Calculated volume per atom and band gap for crystals of space group Cm that contain arsenic

Using VASP 6.6.1 with PBEsol, we computed the volume per atom and band gap of 13 crystals of space group Cm that contain arsenic. The table gives the values.

| crystal | volume per atom (Å³) | band gap (eV) |
|---|---|---|
| Ga3In2Sb3As2 | 28.3 | 0.00 |
| TaNb3As4 | 17.1 | 0.00 |
| Au4Pb2SbAs2P | 24.6 | 0.00 |
| AlIn4BAs5P | 24.0 | 0.00 |
| Nb3AsP2 | 16.1 | 0.00 |
| HfMoAs4 | 17.9 | 0.00 |
| AlIn2As3 | 26.3 | 0.30 |
| Ba2Mg4Sb3As | 30.3 | 0.76 |
| AlGa3As3P | 22.1 | 0.90 |
| AlGa2InAsP3 | 22.0 | 1.22 |
| Al3GaAsP3 | 21.0 | 1.32 |
| Al5InAs6 | 23.7 | 1.33 |
| VZnAsO6 | 12.2 | 2.18 |

Sorting the crystals by volume per atom did not bring the band gap into any clear order. The volume per atom hardly separated AlIn4BAs5P (24.0 Å³) from Al5InAs6 (23.7 Å³). The band gap did: 0.00 eV for AlIn4BAs5P, 1.33 eV for Al5InAs6.